The following table gives effective electron mass, effective hole mass and band gap for each of 16 crystals of three elements, as calculated at the LDA level in VASP. These calculations start from structures that had previously been relaxed with r2SCAN+D3(BJ).

```
crystal         electron mass (mₑ)  hole mass (mₑ)  band gap (eV)
GaIn2Se3 (P1)                  0.1            0.12          0.343
In8Se5S3 (Cm)                  0.1            0.14          0.394
SiSbTe3 (R-3)                  0.1            0.59          0.433
ZrSn2S6 (C2/m)                 0.7            1.08          0.499
Ga4TeSe3 (Cm)                  0.1            0.19          0.529
SnPbI6 (R3)                    0.9            0.97          0.652
Sn4TeS7 (P3m1)                 0.4            0.47          0.671
ZnSnO2 (P4mm)                  0.5            0.83          0.696
Mo2TeS3 (Cm)                   0.7            1.00          0.746
WSeS (P-3m1)                   0.5            0.81          0.787
BiSeI (Pnma)                   0.3            0.91          1.387
BiSI (Pnma)                    0.3            1.33          1.641
BiSCl (Pnma)                   0.7            0.78          1.694
BiIO (Pnma)                    0.5            0.74          1.864
ThCaBr6 (Pmma)                 3.2            0.92          2.062
H9C14I (Pnma)                  2.0            3.45          2.485
```

When the crystals are compared pairwise, the one with the larger effective hole mass mostly has the larger effective electron mass too. An exception is found in BiSI and BiSCl. The effective hole mass is 1.33 mₑ for BiSI and 0.78 mₑ for BiSCl, so BiSI has the larger effective hole mass, while its effective electron mass, 0.3 mₑ, is smaller than that of BiSCl, 0.7 mₑ. The 5 crystals that contain iodine have a mean effective hole mass of 1.48 mₑ, the others one of 0.63 mₑ. BiSeI and ThCaBr6 have nearly the same effective hole mass (0.91 mₑ and 0.92 mₑ), but their effective electron mass differs clearly: 0.3 mₑ against 3.2 mₑ. Among these crystals, H9C14I has the largest effective hole mass (3.45 mₑ), while GaIn2Se3 has the smallest (0.12 mₑ).